The 7 films with (110) faces below are listed with their ionisation energy, electron affinity and minimum direct gap, computed by PBE in Quantum ESPRESSO 7.5. All calculations use structures previously relaxed with PBEsol.

| crystal | crystal structure | film | ionisation energy (eV) | electron affinity (eV) | minimum direct gap (eV) |
|---|---|---|---|---|---|
| InSb(110) | zinc blende | 11.5 Å | 4.5 | 3.881 | 0.65 |
| Si(110) | diamond | 9.6 Å, H-capped | 4.7 | 3.667 | 1.05 |
| SiGe(110) | zinc blende | 3.9 Å, H-capped | 5.0 | 2.834 | 2.16 |
| GaP(110) | zinc blende | 11.6 Å | 5.3 | 4.184 | 1.75 |
| RbBr(110) | rock salt | 14.5 Å | 5.5 | 1.642 | 3.83 |
| AlP(110) | zinc blende | 5.8 Å | 5.6 | 5.186 | 0.56 |
| CdS(110) | – | 10 Å, S at the surface | 5.9 | 4.330 | 1.60 |

RbBr(110) has the largest minimum direct gap in the table, 3.83 eV. The smallest is that of AlP(110), 0.56 eV. The table shows a broad inverse relation between minimum direct gap and electron affinity: a larger minimum direct gap usually accompanies a smaller electron affinity. Counter to this, GaP(110) combines a larger minimum direct gap than Si(110) (1.75 eV against 1.05 eV) with a larger electron affinity (4.184 eV against 3.667 eV).